Crystals of space group Fmm2 compared by band gaps

This memo covers 13 crystals of space group Fmm2. Their band gaps come from r2SCAN calculations run in VASP 6.6.1 and are given in the table that follows. Keep in mind that the geometries come from an earlier relaxation with PBE. Note for newcomers: the mean atomic mass column comes from the chemical formula, not from the calculations.

```
crystal         mean atomic mass (u)  band gap (eV)
W3GeSn5                          135           0.00
W3Si2Ge4                         100           0.00
Li2Au2Sn2Sb3As                   109           0.00
TiTaAl9W                          55           0.00
Ta2W2C3N                          97           0.00
TiTaNbAl9                         47           0.00
AlGaIn2Sb4                       102           0.27
K2SnI3Br3                         91           0.73
Rb2SnI3Br3                       101           0.76
Cs2SnI3Br3                       112           0.83
Na2SnI3Br3                        87           0.84
Cs2AgAuI3Cl3                     106           1.04
ZrSi3O8                           25           5.40
```

For Na2SnI3Br3 0.84 eV, K2SnI3Br3 0.73 eV, Rb2SnI3Br3 0.76 eV, Cs2SnI3Br3 0.83 eV, where only one element changes down a group of the periodic table, the band gap is not monotonic. Comparing the band gap column with the mean atomic mass column, we find no clear pattern between the two.

Calculations of this kind do not tell us whether all of these crystals can be made, and some of them exist only on paper.